The table below lists the mean nearest-neighbour distance and elastic constant C13 of 11 crystals that contain aluminium, calculated with PBEsol in Quantum ESPRESSO 7.5.

| crystal | structure | mean nearest-neighbour distance (Å) | C13 (GPa) |
|---|---|---|---|
| AlInHgSe4 | I-4 | 2.47 | 28.63 |
| ScAl3C3 | P6_3/mmc | 2.06 | 71.94 |
| NbAlCo2 | P4/mmm | 2.49 | 159.61 |
| Ti3Al | P6_3/mmc | 2.80 | 68.83 |
| YAlN2 | P3m1 | 2.00 | 113.54 |
| AlBAs2 | P-4m2 | 2.22 | 62.24 |
| Al3NiIrRu | P4mm | 2.53 | 137.19 |
| Al2GaBiAs2 | I-4m2 | 2.52 | 43.79 |
| Al2NiCu | P4/mmm | 2.50 | 136.46 |
| AlGa2N3 | P-3m1 | 2.07 | 82.97 |
| LaAlInN3 | P3m1 | 2.27 | 102.21 |

Within this set, the elastic constant C13 offers no reliable guide to the mean nearest-neighbour distance. Of all entries, NbAlCo2 has the highest elastic constant C13 and AlInHgSe4 the lowest elastic constant C13, at 159.61 GPa and 28.63 GPa respectively.